**Crystals of space group R3m: minimum direct gaps**

Calculated values of minimum direct gaps are tabulated for 15 crystals of space group R3m. The method is PBEsol+U and the program Quantum ESPRESSO 7.5. The geometries used here come from relaxations with PBEsol. The mean atomic mass column is obtained from the formula, not from the calculations.

| crystal | mean atomic mass (u) | minimum direct gap (eV) |
|---|---|---|
| CaTiO3 | 27.19 | 3.212 |
| MgTiO3 | 24.03 | 3.198 |
| CuCSN | 30.41 | 2.891 |
| BaTiO3 | 46.64 | 2.865 |
| MgAlInO4 | 32.87 | 2.804 |
| SrTiO3 | 36.70 | 2.604 |
| BaSrTi2O6 | 41.67 | 2.377 |
| ZnS | 48.72 | 2.225 |
| ZnAlInO4 | 38.74 | 2.158 |
| ScZnInO4 | 41.31 | 2.007 |
| CuTeCN | 54.29 | 1.798 |
| Zn5SeS4 | 53.41 | 1.689 |
| AlInCdO4 | 45.46 | 1.085 |
| Zn2In2CdO6 | 51.71 | 0.669 |
| Zn2Ga2CdO6 | 43.51 | 0.375 |

Of all the entries, CaTiO3 has the largest minimum direct gap, at 3.212 eV. The smallest is that of Zn2Ga2CdO6, at 0.375 eV. The mean atomic mass tends to fall as the minimum direct gap rises. Compare BaTiO3 with ZnAlInO4: the minimum direct gap is 2.865 eV and 2.158 eV respectively, so BaTiO3 has the larger minimum direct gap, yet its mean atomic mass is higher (46.64 u against 38.74 u). Calculations of this sort leave open whether all these crystals can be made. Some have so far existed only on paper.